We calculated the density of states near the Fermi level, work function and mean nearest-neighbour distance of 9 films with (001) faces that contain copper with PBEsol, using VASP, and collected the results in this table.

```
crystal        crystal structure                     film  DOS within 0.2 eV of the Fermi level (states/eV per atom)  work function (eV)  mean nearest-neighbour distance (Å)
Zn2Cu5(001)                 C2/m                    5.8 Å                                                       0.27                4.47                                 2.45
Al2Cu(001)                     –  12 Å, Cu at the surface                                                       0.36                4.18                                 2.60
AlCu(001)                      –   7 Å, Al at the surface                                                       0.48                4.50                                 2.53
Mg3Cu2O5(001)                  –  10 Å, Cu at the surface                                                       0.49                5.42                                 2.10
MgAl2Cu(001)                Cmcm                    7.1 Å                                                       0.51                4.03                                 2.50
MnCu2Sn(001)                Cmcm                    4.3 Å                                                       0.57                4.38                                 2.60
Co2Cu3(001)                 Immm                   18.9 Å                                                       0.96                4.46                                 2.43
NiCu(001)                   C2/m                    8.5 Å                                                       1.24                4.73                                 2.43
TiCu(001)                 P4/nmm                    5.8 Å                                                       2.28                4.24                                 2.55
```

The mean nearest-neighbour distance and the work function mostly move in opposite directions, so a larger mean nearest-neighbour distance usually means a smaller work function. MnCu2Sn(001) doesn't follow this tendency: its mean nearest-neighbour distance is larger than that of MgAl2Cu(001) (2.60 Å against 2.50 Å), yet its work function is larger (4.38 eV against 4.03 eV). Among these, Mg3Cu2O5(001) has the largest work function (5.42 eV) and MgAl2Cu(001) has the smallest work function (4.03 eV).